## Calculated electronic permittivity and band gap of crystals of two elements

With PBE in Quantum ESPRESSO, the electronic permittivity and band gap were calculated for 9 crystals of two elements, and the table collects the results. All structures used here had previously been relaxed with PBEsol. The mean atomic mass comes from the formula, not from the calculations.

```
crystal  structure  mean atomic mass (u)  electronic relative permittivity  band gap (eV)
BN        wurtzite                 12.41                              4.54           5.25
BeF2        P6_222                 15.67                              1.75           8.20
SiO2        P6_322                 20.03                              2.16           5.52
AlN      rock salt                 20.49                              5.05           4.66
YF3      ReO3 type                 36.48                              1.97           7.31
GaN      NiAs type                 41.87                              8.71           1.29
GaN      rock salt                 41.87                              8.05           0.61
RbCl     CsCl type                 60.46                              2.70           5.14
BeTe      wurtzite                 68.31                              7.50           2.12
```

Where the electronic permittivity is higher, the band gap is mostly smaller. A counterexample is BN, whose electronic permittivity of 4.54 is higher than the 2.70 of RbCl, while its band gap, 5.25 eV, is larger than the 5.14 eV found for RbCl.